What this table holds is the degree of spin polarisation near the Fermi level, density of states near the Fermi level and net spin moment per atom of 6 crystals of space group Pmmm. None of it is measured: every value comes from rSCAN calculations run in VASP 6.6.1. The starting point is a set of structures relaxed with PBEsol, a different method from the one behind these results.

```
crystal    degree of spin polarisation (%)  DOS within 0.2 eV of the Fermi level (states/eV per atom)  net moment per atom (μB)
Ni2PdPt                              69.08                                                      1.137                     0.602
Fe3Co3Pt2                            61.47                                                      0.701                     1.878
Fe2PdPt                              52.41                                                      0.601                     1.723
Mn4AlGa3                             39.47                                                      0.427                     1.326
LiLaVAs2                             21.26                                                      0.468                     0.492
HfTi2CrN4                             1.92                                                      0.390                     0.253
```

- Looking across the table, a higher degree of spin polarisation near the Fermi level tends to come with a higher density of states near the Fermi level.
- The tendency does not hold for every pair. Mn4AlGa3 has the higher degree of spin polarisation near the Fermi level (39.47 % against 21.26 % for LiLaVAs2), yet its density of states near the Fermi level of 0.427 states/eV per atom is lower than that of LiLaVAs2, at 0.468 states/eV per atom.
- Ni2PdPt comes out with the highest degree of spin polarisation near the Fermi level in the table, 69.08 %, while HfTi2CrN4 has the lowest, 1.92 %.
- If you split the table, the 3 crystals that contain platinum come to a mean degree of spin polarisation near the Fermi level of 60.99 %, and the rest to 20.88 %.